Calculated values of density of states near the Fermi level and volume per atom across crystals that contain niobium

For 10 crystals that contain niobium, the table reports the density of states near the Fermi level and volume per atom. All entries come from PBEsol calculations that we run in Quantum ESPRESSO.

```
crystal	DOS within 0.2 eV of the Fermi level (states/eV per atom)	volume per atom (Å³)
TaNbN (Cm)	0.37	13.128
TaNbCo6 (P4/mmm)	0.91	11.506
NbMo4 (R-3m)	0.84	16.103
NbAl2Ir (I-4m2)	0.64	15.100
TaNb4N5 (Cm)	0.10	10.638
NbSi (Cmmm)	0.52	15.409
NbCrW2C4 (Pmm2)	0.37	10.055
Nb7W (I4/mmm)	1.26	17.241
TaNb4N5 (R-3m)	0.46	10.514
ZrNbPb2O6 (Fm-3m)	0.38	13.691
```

Of all entries, Nb7W shows the largest volume per atom, at 17.241 Å³, while NbCrW2C4 shows the smallest volume per atom, at 10.055 Å³. A higher density of states near the Fermi level mostly goes with a larger volume per atom in this set. TaNbCo6 and NbSi illustrate a departure: the density of states near the Fermi level is 0.91 states/eV per atom for TaNbCo6 and 0.52 states/eV per atom for NbSi, but the volume per atom of TaNbCo6 (11.506 Å³) is smaller than that of NbSi (15.409 Å³). We find a further counterexample in TaNb4N5 (R-3m) and TaNbN. With 0.46 states/eV per atom, TaNb4N5 (R-3m) has the higher density of states near the Fermi level, while TaNbN reaches 0.37 states/eV per atom. The volume per atom of TaNb4N5 (R-3m), however, is smaller, at 10.514 Å³ compared with 13.128 Å³ for TaNbN. We split the table into the 4 crystals that contain tantalum and the others. Their mean volume per atom is 11.447 Å³ and 14.600 Å³, respectively.